### Calculated maximum atomic spin moment and maximum gap near the Fermi level of point defects in crystals that contain zinc

Below you will find 12 point defects in crystals that contain zinc. Their maximum atomic spin moment and maximum gap near the Fermi level were computed with HSE03 in VASP. Structure relaxation was done beforehand, using r2SCAN.

```
crystal      crystal structure                                      defect  max. spin moment of an atom (μB)  max. gap near the Fermi level (eV)
Mg2ZnO3                 P2_1/m                Zn vacancy, cell of 23 atoms                             0.308                                 4.3
MgZnMo2O8                   P2                  Ta-doped, cell of 24 atoms                             0.211                                 3.2
TiZn2O4                 P4_322                  Sb-doped, cell of 28 atoms                             0.594                                 3.0
Mg2Zn2Se3S                P3m1                   P-doped, cell of 32 atoms                             0.279                                 2.3
MgZn2O3                   P3m1                                     8.33% N                             0.566                                 1.7
Mg2ZnCd2Te5                 Cm  Cd vacancy (site 1 of 2), cell of 29 atoms                             0.323                                 1.7
MgZnSe2                   P3m1                  Sb-doped, cell of 36 atoms                             0.254                                 1.5
MgZnO2                    P3m1                                     8.33% N                             0.531                                 1.2
Ba2ZnAsN                P2_1/m                  Al-doped, cell of 40 atoms                             0.017                                 0.9
ZnCd5O6                  P-3m1  Cd vacancy (site 1 of 3), cell of 35 atoms                             0.205                                 0.7
ZnHgSeS                   P3m1                  Cu-doped, cell of 36 atoms                             0.261                                 0.6
ZnCdO2                    P3m1  Zn vacancy (site 1 of 2), cell of 31 atoms                             0.487                                 0.3
```

We do not see any clear link between maximum gap near the Fermi level and maximum atomic spin moment for these crystals. Crystals that contain oxygen (7 of them) have a mean maximum atomic spin moment of 0.415 μB, whereas the other crystals average 0.227 μB. The largest maximum atomic spin moment in the table belongs to Sb-doped TiZn2O4 (0.594 μB). The smallest maximum atomic spin moment belongs to Al-doped Ba2ZnAsN (0.017 μB).